Calculated quantities: maximum gap near the Fermi level and maximum shift of a host atom. Set: 18 point defects in crystals that contain strontium. Method: r2SCAN. Program: VASP.

| crystal | crystal structure | defect | max. gap near the Fermi level (eV) | max. shift of a host atom (Å) |
|---|---|---|---|---|
| Sr2H3I | P-3m1 | H vacancy (12-fold site), cell of 23 atoms | 1.9 | 0.05 |
| SrGa2Te4 | Cccm | Sr vacancy, cell of 27 atoms | 0.7 | 0.06 |
| Sr2FeH6 | Fm-3m | H vacancy, cell of 35 atoms | 1.3 | 0.06 |
| BaSr7Ti8O24 | Pm-3m | Sr vacancy (site 3 of 3), cell of 39 atoms | 2.4 | 0.08 |
| SrCaTi2O6 | I-42m | Sr-on-Ca antisite, cell of 40 atoms | 2.6 | 0.10 |
| Sr3P2O8 | R-3m | Sr vacancy (6-fold site), cell of 51 atoms | 6.4 | 0.12 |
| SrF2 | fluorite | Sr vacancy, cell of 23 atoms | 7.6 | 0.16 |
| SrWO4 | I4_1/a | O vacancy, cell of 23 atoms | 2.6 | 0.21 |
| Na2SrCdSb2 | Pmc2_1 | Cd vacancy, cell of 23 atoms | 0.7 | 0.29 |
| Ba2SrTi3O9 | Amm2 | Ti vacancy (site 2 of 2), cell of 29 atoms | 1.8 | 0.32 |
| SrSi2 | P4_132 | Si vacancy, cell of 23 atoms | 0.2 | 0.44 |
| SrSe | rock salt | Se interstitial, cell of 33 atoms | 2.4 | 0.53 |
| SrS2 | I4/mcm | S interstitial, cell of 25 atoms | 1.7 | 0.83 |
| SrC2 | C2/c | Sr interstitial, cell of 25 atoms | 2.7 | 0.94 |
| Sr4Se3S | Pm-3m | S interstitial, cell of 33 atoms | 2.6 | 1.00 |
| Sr2SnS4 | Ama2 | Sr vacancy (7-fold site), cell of 27 atoms | 1.9 | 1.56 |
| Sr3AsBr3 | Pm-3m | Br interstitial, cell of 29 atoms | 2.2 | 1.61 |
| SrCaAsI | Pmm2 | Ca vacancy, cell of 31 atoms | 1.1 | 2.51 |

In this set of crystals, maximum shift of a host atom shows no clear dependence on maximum gap near the Fermi level. Of the crystals in the table, 3 contain sulfur. Their mean maximum shift of a host atom is 1.13 Å, compared with 0.50 Å for the others. Maximum shift of a host atom ranges from 0.05 Å for the H vacancy in Sr2H3I to 2.51 Å for the Ca vacancy in SrCaAsI.